### Films that contain nitrogen: electron affinity, ionisation energy and band gap

The table below lists the electron affinity, ionisation energy and band gap of 8 films that contain nitrogen, all calculated with PW91 in Quantum ESPRESSO. Before these calculations, the structures had been relaxed with PBE, which is another method.

\begin{tabular}{lrrrrr}
\hline
crystal & crystal structure & film & electron affinity (eV) & ionisation energy (eV) & band gap (eV) \\
\hline
NbN(110) & I4\_1md & 5.1 Å & 2.90 & 3.04 & 0.1 \\
LuN(001) & – & 10 Å, Lu at the surface & 2.96 & 3.32 & 0.4 \\
Sc5AlN6(100) & C2/m & 14.2 Å & 2.97 & 3.20 & 0.2 \\
MgSiN2(110) & I-42d & 4.9 Å & 3.06 & 5.05 & 2.0 \\
Sc2AlN3(10-10) & P-3m1 & 8.1 Å & 3.17 & 3.95 & 0.8 \\
LuScN2(001) & – & 10 Å, Sc at the surface & 3.64 & 3.98 & 0.3 \\
In2PN(11-20) & P3m1 & 7.8 Å & 4.66 & 5.29 & 0.6 \\
Si3N4(0001) & P6\_3/m & 4.4 Å & 4.69 & 5.89 & 1.2 \\
\hline
\end{tabular}

At the top end for band gap is MgSiN2(110) with 2.0 eV. At the bottom is NbN(110) with 0.1 eV. Crystals with a higher ionisation energy mostly have a larger band gap as well, though not in every case. LuScN2(001) doesn't fit that tendency. Its ionisation energy is higher than that of LuN(001) (3.98 eV against 3.32 eV), yet its band gap is smaller (0.3 eV against 0.4 eV).